# Calculated density and volume per atom for crystals of space group P1

Below are calculated values of the density and volume per atom for 11 crystals of space group P1. The method throughout was PBE, run in VASP. Mean atomic masses are worked out from the formulae alone and are not part of the computed results.

| crystal | density (g/cm³) | volume per atom (Å³) | mean atomic mass (u) |
|---|---|---|---|
| Hf4B3 | 12.25 | 14.4 | 106.6 |
| Bi | 9.55 | 36.3 | 209.0 |
| Sn2PbO3 | 6.92 | 19.7 | 82.1 |
| Sr3HfBi | 5.46 | 39.6 | 130.1 |
| ZnCd3Se2S2 | 4.93 | 26.3 | 78.1 |
| Mg3Zn2O5 | 4.79 | 9.8 | 28.4 |
| Ti4C3 | 4.72 | 11.4 | 32.5 |
| GaAlAs2 | 4.33 | 23.6 | 61.6 |
| Al6O | 2.83 | 14.9 | 25.4 |
| Si | 2.30 | 20.2 | 28.1 |
| K4Cl3 | 1.51 | 41.3 | 37.5 |

The highest density in the table belongs to Hf4B3 (12.25 g/cm³), and the lowest to K4Cl3 (1.51 g/cm³). Taken across the table, the crystals with the higher mean atomic mass mostly show the higher density too.

Compare GaAlAs2 and Mg3Zn2O5. Although GaAlAs2 has the higher mean atomic mass (61.6 u, with 28.4 u for Mg3Zn2O5), its density is lower, at 4.33 g/cm³ against 4.79 g/cm³. The lower density of GaAlAs2 comes entirely from the room its atoms take up (23.6 Å³ per atom, against 9.8 Å³ for Mg3Zn2O5), which outweighs their greater mass.